### Calculated density, formation energy and mean nearest-neighbour distance of crystals of space group Pmm2

Below are the density, formation energy and mean nearest-neighbour distance of 18 crystals of space group Pmm2. They were calculated, not measured. The method was PBEsol, and the program was Quantum ESPRESSO. Unlike the other columns, the mean atomic mass is fixed by the formula.

<table>
<tr><th>crystal</th><th>mean atomic mass (u)</th><th>density (g/cm³)</th><th>formation energy (eV/atom)</th><th>mean nearest-neighbour distance (Å)</th></tr>
<tr><td>CuAg5Sn2</td><td>105</td><td>10.1</td><td>−0.0158</td><td>2.8594</td></tr>
<tr><td>TaNbGe2</td><td>105</td><td>10.5</td><td>−0.2655</td><td>2.7055</td></tr>
<tr><td>Al5Sb3Te3</td><td>80</td><td>4.4</td><td>−0.2269</td><td>2.6249</td></tr>
<tr><td>Ga5InSb5As</td><td>96</td><td>5.6</td><td>−0.1217</td><td>2.6238</td></tr>
<tr><td>ScTiCu2</td><td>55</td><td>6.0</td><td>−0.1388</td><td>2.6172</td></tr>
<tr><td>Mg3AsP</td><td>36</td><td>2.6</td><td>−0.5540</td><td>2.6077</td></tr>
<tr><td>TaNb3P4</td><td>73</td><td>7.8</td><td>−1.0921</td><td>2.5158</td></tr>
<tr><td>YTlCdN2</td><td>87</td><td>6.8</td><td>−0.1215</td><td>2.4290</td></tr>
<tr><td>Pb5C3</td><td>134</td><td>9.9</td><td>1.3050</td><td>2.4009</td></tr>
<tr><td>TaNb2SbC2S2</td><td>72</td><td>8.1</td><td>−0.3773</td><td>2.3342</td></tr>
<tr><td>NbMoN2</td><td>54</td><td>8.8</td><td>−0.9709</td><td>2.1883</td></tr>
<tr><td>WMoN2</td><td>77</td><td>12.8</td><td>−0.4339</td><td>2.1587</td></tr>
<tr><td>Ba2HfTiO6</td><td>60</td><td>7.3</td><td>−3.3460</td><td>2.1343</td></tr>
<tr><td>TiGeSeO2</td><td>46</td><td>4.9</td><td>−1.5499</td><td>2.0930</td></tr>
<tr><td>Sr2HfTiO6</td><td>50</td><td>6.4</td><td>−3.3424</td><td>2.0812</td></tr>
<tr><td>LiZr2BiO6</td><td>49</td><td>5.9</td><td>−2.6058</td><td>2.0548</td></tr>
<tr><td>WMoO6</td><td>47</td><td>5.6</td><td>−2.0755</td><td>1.8177</td></tr>
<tr><td>BC2O</td><td>13</td><td>2.2</td><td>−0.2270</td><td>1.3710</td></tr>
</table>

The largest mean nearest-neighbour distance in the table belongs to CuAg5Sn2, with 2.8594 Å. The smallest belongs to BC2O, with 1.3710 Å. The mean atomic mass and the mean nearest-neighbour distance tend to rise together. This holds for most, though not necessarily all, entries.

Ba2HfTiO6 does not fit this pattern when set beside Mg3AsP. Its mean atomic mass is higher, 60 u against 36 u. Its mean nearest-neighbour distance is smaller, 2.1343 Å against 2.6077 Å. Pb5C3 and Al5Sb3Te3 likewise contradict the tendency. Of the two, Pb5C3 has the higher mean atomic mass (134 u versus 80 u). The mean nearest-neighbour distance of Pb5C3 (2.4009 Å) is still smaller than that of Al5Sb3Te3 (2.6249 Å). The results do not establish that all of these crystals can be made. Several may exist only on paper.